The Fermi velocity, maximum atomic spin moment and degree of spin polarisation near the Fermi level listed here for 10 crystals of three elements are calculated values (WC, FLEUR). Geometries come from an earlier relaxation with PBEsol. Unlike the other columns, the mean atomic mass is fixed by the formula alone.

| crystal | structure | mean Fermi velocity (×10⁵ m/s) | max. spin moment of an atom (μB) | degree of spin polarisation (%) | mean atomic mass (u) |
|---|---|---|---|---|---|
| FeNiPt2 | P2/m | 3.5 | 3.0 | 59.13 | 126 |
| RbNdTe2 | R-3m | 0.3 | 3.2 | 100.00 | 121 |
| CoCuPt | P3m1 | 3.7 | 1.8 | 62.02 | 106 |
| Fe2PdPt | C2/m | 3.6 | 2.9 | 57.41 | 103 |
| Mn2PdPt | C2/m | 3.5 | 3.6 | 5.89 | 103 |
| TaMn2Al | Heusler | 2.3 | 1.1 | 92.75 | 79 |
| Al2CoIr | P4/mmm | 4.0 | 0.3 | 19.08 | 76 |
| FeRu2Si | Heusler | 3.2 | 2.8 | 38.12 | 72 |
| CoMoSi | half-Heusler | 1.8 | 0.2 | 18.52 | 61 |
| AlCoCu2 | R-3m | 3.7 | 1.6 | 45.49 | 53 |

Mn2PdPt has the largest maximum atomic spin moment in the table (3.6 μB), and CoMoSi has the smallest maximum atomic spin moment (0.2 μB). Crystals with a larger maximum atomic spin moment tend to have a higher mean atomic mass.

An exception: Mn2PdPt has a larger maximum atomic spin moment than FeNiPt2 (3.6 μB against 3.0 μB), yet its mean atomic mass is lower (103 u against 126 u). Averaged over the 4 crystals that contain cobalt, the maximum atomic spin moment is 1.0 μB, against 2.8 μB for the rest.